Calculations with PBE in VASP gave work function, maximum atomic spin moment, density of states near the Fermi level and surface energy for 12 films with (110) faces that contain palladium, as tabulated below.

```
crystal        crystal structure    film  work function (eV)  max. spin moment of an atom (μB)  DOS within 0.2 eV of the Fermi level (states/eV per atom)  surface energy (J/m²)
MnZnPd2(110)                Pmmm   6.7 Å               4.607                              4.05                                                        0.4                  1.221
MnAlNiPd(110)               P4mm   8.3 Å               4.577                              3.98                                                        0.5                  1.388
MnCoPd2(110)                Pmmm   4.4 Å               4.714                              3.97                                                        1.0                  1.441
MnCoNiPd(110)               Pmm2   8.6 Å               4.679                              3.83                                                        1.0                  1.597
FePd(110)                 P4/mmm  11.5 Å               4.532                              3.13                                                        0.9                  1.790
FeCoPd2(110)                Pmmm   6.6 Å               4.838                              3.13                                                        1.0                  1.563
Fe2PdPt(110)                Pmmm   8.8 Å               4.857                              3.06                                                        0.9                  1.696
FeCo2Pd(110)                P4mm   5.6 Å               4.675                              3.01                                                        1.0                  1.998
Co2Pd(110)                I4/mmm   7.5 Å               4.763                              1.93                                                        1.1                  1.898
NiPd(110)                 P4/mmm   7.7 Å               4.976                              0.91                                                        1.7                  1.699
Ni2PdPt(110)                Pmmm   6.5 Å               5.149                              0.91                                                        1.7                  1.607
Ni3Pd2(110)               I4/mmm   5.7 Å               4.880                              0.84                                                        1.7                  1.747
```

Ni2PdPt(110) has the largest work function, 5.149 eV, and FePd(110) the smallest, 4.532 eV. In most pairs of crystals, the one with the higher density of states near the Fermi level also has the larger work function. Compare MnCoPd2(110) and Fe2PdPt(110): MnCoPd2(110) has the higher density of states near the Fermi level (1.0 states/eV per atom, 0.9 states/eV per atom), yet its work function of 4.714 eV is smaller than that of Fe2PdPt(110), 4.857 eV. Another exception: FePd(110) has a higher density of states near the Fermi level than MnZnPd2(110) (0.9 states/eV per atom versus 0.4 states/eV per atom), while its work function is smaller (4.532 eV versus 4.607 eV).